# Calculated elastic constant C13 and bulk modulus of crystals that contain ruthenium

This table gives elastic constant C13 and bulk modulus for 12 crystals that contain ruthenium. They were computed in CP2K at the PBEsol level.

| crystal | structure | C13 (GPa) | bulk modulus (GPa) |
|---|---|---|---|
| RuSn2 | I4/mcm | 83.70 | 122.65 |
| RuGe2 | I4/mcm | 100.90 | 160.16 |
| NiRuSi4 | P4/mmm | 151.49 | 166.96 |
| Al2Ru | I4/mmm | 113.44 | 173.41 |
| RuBiO3 | R3c | 122.82 | 187.07 |
| Al2NiRu | P4/mmm | 123.98 | 188.29 |
| Al2CoRu | P4/mmm | 140.57 | 198.36 |
| NbRu | P4/mmm | 206.14 | 254.37 |
| TaNbRu2 | P4/mmm | 190.99 | 254.67 |
| NbCo2Ru | P4/mmm | 205.07 | 279.08 |
| RuWN2 | P3m1 | 259.40 | 292.49 |
| RhRu3 | P-6m2 | 186.70 | 333.94 |

Where the bulk modulus is higher, the elastic constant C13 is mostly higher too. The tendency does not hold for RhRu3 and NbRu. Although the bulk modulus of RhRu3, 333.94 GPa, is higher than that of NbRu, 254.37 GPa, its elastic constant C13 of 186.70 GPa is lower than the 206.14 GPa of NbRu. Of the crystals, 3 contain niobium. Their mean bulk modulus is 262.71 GPa, compared with 202.59 GPa for the remainder.